Calculated band gap and lattice parameter b for crystals of space group Cmmm

Below you will find band gap and lattice parameter b of 7 crystals of space group Cmmm. The numbers come from SCAN calculations run in GPAW 26.7.0. The mean atomic mass in the table is not a calculated result. It follows directly from the formula.

```
crystal  band gap (eV)   b (Å)  mean atomic mass (u)
TiSiO4             1.5  6.2880                 23.32
WMo                0.0  4.4616                139.90
SnSiO4             3.1  6.4124                 35.13
HfSiO4             2.5  6.5076                 45.10
ZrHfO4             4.2  6.8505                 55.62
NbMo               0.0  4.6053                 94.43
SiGeO4             3.8  6.1134                 27.45
```

In most cases a larger lattice parameter b goes along with a larger band gap. The trend breaks for HfSiO4 and SiGeO4. With 6.5076 Å against 6.1134 Å, the lattice parameter b of HfSiO4 is larger, while its band gap of 2.5 eV is smaller than the 3.8 eV of SiGeO4. Crystals that contain silicon (4 of them) average 6.3304 Å in lattice parameter b, compared with 5.3058 Å for the remainder.